### Minimum direct gap, ionisation energy and electron affinity of films that contain aluminium

For 15 films that contain aluminium, the table gives minimum direct gap, ionisation energy and electron affinity as calculated with PBE in GPAW. All structures come from an earlier relaxation with PBEsol, a different method.

| crystal | crystal structure | film | minimum direct gap (eV) | ionisation energy (eV) | electron affinity (eV) |
|---|---|---|---|---|---|
| Al3GaO6(11-20) | R-3 | 7.3 Å | 3.076 | 7.3 | 4.20 |
| Al2PN(11-20) | P3m1 | 3.5 Å | 2.719 | 5.7 | 3.08 |
| AlN(10-10) | wurtzite | 10.8 Å | 2.786 | 5.7 | 2.95 |
| Al2GaInP4(010) | Cm | 5.9 Å | 0.550 | 5.5 | 4.97 |
| Al2GaP3(010) | Imm2 | 11.6 Å | 1.778 | 5.5 | 4.22 |
| AlGa2In3P6(100) | C2 | 6.0 Å | 0.763 | 5.4 | 4.65 |
| AlBN2(010) | Pmc2_1 | 10.0 Å | 2.196 | 5.2 | 3.13 |
| AlAs(110) | zinc blende | 6.0 Å | 0.523 | 5.2 | 4.96 |
| Al3SbAsP(010) | Cm | 8.2 Å | 1.264 | 5.2 | 4.11 |
| AlGaSbAs(11-20) | P3m1 | 8.3 Å | 1.393 | 5.0 | 3.98 |
| Al2SbAs(11-20) | R3m | 10.5 Å | 0.962 | 5.0 | 4.49 |
| Al4GaAs5(100) | I-4 | 18.0 Å | 0.717 | 4.8 | 4.19 |
| Al3Sb2As(11-20) | P3m1 | 8.5 Å | 1.101 | 4.8 | 4.01 |
| Al2Ga3Sb5(100) | Imm2 | 4.3 Å | 1.332 | 4.7 | 3.50 |
| AlSb(110) | zinc blende | 17.4 Å | 1.292 | 4.7 | 3.99 |

Al3GaO6(11-20) shows the largest minimum direct gap here (3.076 eV), AlAs(110) the smallest (0.523 eV). In most cases, the electron affinity is smaller where the minimum direct gap is larger. Against the trend, the electron affinity of Al3GaO6(11-20) (4.20 eV) is larger than that of Al2Ga3Sb5(100) (3.50 eV), even though the minimum direct gap of Al3GaO6(11-20) is larger, 3.076 eV against 1.332 eV. Comparing Al2GaP3(010) with Al3Sb2As(11-20) gives a further exception: the minimum direct gap is larger for Al2GaP3(010) (1.778 eV) than for Al3Sb2As(11-20) (1.101 eV), but the electron affinity is larger for Al2GaP3(010) (4.22 eV) than for Al3Sb2As(11-20) (4.01 eV). A mean minimum direct gap of 2.567 eV belongs to the 3 crystals that contain nitrogen. For the remaining crystals it is 1.229 eV.